Computed net spin moments per atom of crystals of three elements

Listed below are 10 crystals of three elements together with their net spin moments per atom. These quantities were computed with PBEsol, and the calculations were run in FLEUR MaX-R8.1. The mean atomic mass given in the table is not a result of the calculations. It follows directly from the chemical formula.

| crystal | structure | net moment per atom (μB) | mean atomic mass (u) |
|---|---|---|---|
| MnFeNi2 | P4/mmm | 0.00 | 57.0 |
| DyLuFe4 | F-43m | 0.11 | 93.5 |
| TaCoCu | Cmcm | 0.19 | 101.1 |
| Fe2MoB4 | Immm | 0.19 | 35.8 |
| MnAu2Sn | Heusler | 1.04 | 141.9 |
| Fe4Ni7Pt5 | Cmm2 | 1.19 | 100.6 |
| FeCoNi2 | F-43m | 1.37 | 58.0 |
| Fe2Co3Ni3 | Pmmm | 1.49 | 58.1 |
| Fe3Ni2Pt | Cmmm | 1.60 | 80.0 |
| Fe2CoPt | P-6m2 | 1.82 | 91.4 |

The largest net spin moment per atom in the table belongs to Fe2CoPt, with 1.82 μB. The smallest net spin moment per atom is that of MnFeNi2, with 0.00 μB. In the present set, the net spin moment per atom offers no clear indication of the mean atomic mass. A comparison of averages gives a mean net spin moment per atom of 1.54 μB for the 3 crystals that contain platinum, against 0.63 μB for all other entries.